Using VASP 6.6.1 at the PBEsol level, we obtained the density and volume per atom of 10 crystals that contain phosphorus, as listed below. Only the mean atomic mass is derived from the formula, not from the calculations.

| crystal | density (g/cm³) | mean atomic mass (u) | volume per atom (Å³) |
|---|---|---|---|
| TiPO4 (Cmcm) | 3.722 | 23.81 | 10.6 |
| B5Sb2P3 (R3m) | 4.623 | 39.05 | 14.0 |
| NbAlPC (P3m1) | 4.270 | 40.72 | 15.8 |
| MgZnP2C2 (Pmm2) | 2.965 | 29.28 | 16.4 |
| AlSiP (P3m1) | 2.330 | 28.68 | 20.4 |
| Al2Ga4SbP5 (Pm) | 3.918 | 50.79 | 21.5 |
| In4As2PN (P-42m) | 5.698 | 81.76 | 23.8 |
| Sr2Au2BiP (Amm2) | 8.608 | 134.86 | 26.0 |
| Zn2Sn2Sb3P (C2) | 5.545 | 95.55 | 28.6 |
| NaIn3P2Te2 (P-4m2) | 4.595 | 85.57 | 30.9 |

With few exceptions, the volume per atom is larger where the mean atomic mass is higher. For B5Sb2P3 and AlSiP, the trend does not hold: the mean atomic mass is 39.05 u for B5Sb2P3 and 28.68 u for AlSiP, whereas the volume per atom is 14.0 Å³ and 20.4 Å³, respectively, so the volume per atom of B5Sb2P3 is smaller. In Sr2Au2BiP and NaIn3P2Te2 we find one more exception: Sr2Au2BiP has the higher mean atomic mass (134.86 u vs. 85.57 u), while its volume per atom is smaller (26.0 Å³ vs. 30.9 Å³). At 30.9 Å³, the volume per atom of NaIn3P2Te2 is the largest in the table. That of TiPO4, 10.6 Å³, is the smallest.